Calculated values of volume per atom and density follow for 20 crystals that contain silicon. Method: PBEsol. Program: Quantum ESPRESSO.

| crystal | structure | volume per atom (Å³) | density (g/cm³) |
|---|---|---|---|
| Si3Ge2SnN8 | C2 | 11.014 | 5.0 |
| Fe2Ni2Pd5Si | P4/mmm | 13.075 | 10.0 |
| CuSiSb2 | P4/mmm | 19.474 | 7.1 |
| Si8Ge3C5 | I-4m2 | 13.683 | 3.8 |
| Sc3Cu2AuSi3 | Amm2 | 15.637 | 6.4 |
| Si2Ge | Imma | 20.844 | 3.4 |
| ScNi2Si2 | I4/mmm | 13.551 | 5.4 |
| HfSi3O8 | Immm | 9.063 | 6.0 |
| Si5GeN8 | R-3m | 8.573 | 4.5 |
| Zr2TiSiO8 | I-4m2 | 11.553 | 4.6 |
| TiNbW2Si4 | Pmm2 | 14.692 | 8.8 |
| BaSiSO6 | F-43m | 10.425 | 5.2 |
| CoNi3Si4 | Pm | 11.707 | 6.2 |
| Si3Sn | C2/m | 23.060 | 3.7 |
| ZrTi2MoSi4 | Pmmm | 14.999 | 5.5 |
| Li3Si | Cu3Au type | 14.981 | 1.4 |
| ZrPtSi2 | Pmn2_1 | 15.430 | 9.2 |
| Mn2ReSi | Heusler | 11.571 | 11.6 |
| Al2SiGeO7 | Cm | 10.519 | 3.8 |
| W2MoSi4Ge2 | C2 | 13.817 | 9.6 |

Knowing the volume per atom of a crystal in this table does not help predict its density. Density follows from two numbers: mean atomic mass and volume per atom. Divide the first by the second. If mass is in u and volume in Å³, a factor of 1.6605 gives g/cm³. The volume per atom of Si8Ge3C5 is 13.683 Å³, close to the 13.817 Å³ of W2MoSi4Ge2. The density is not close: 3.8 g/cm³ for Si8Ge3C5, 9.6 g/cm³ for W2MoSi4Ge2. The volume per atom ranges from 8.573 Å³ for Si5GeN8 to 23.060 Å³ for Si3Sn.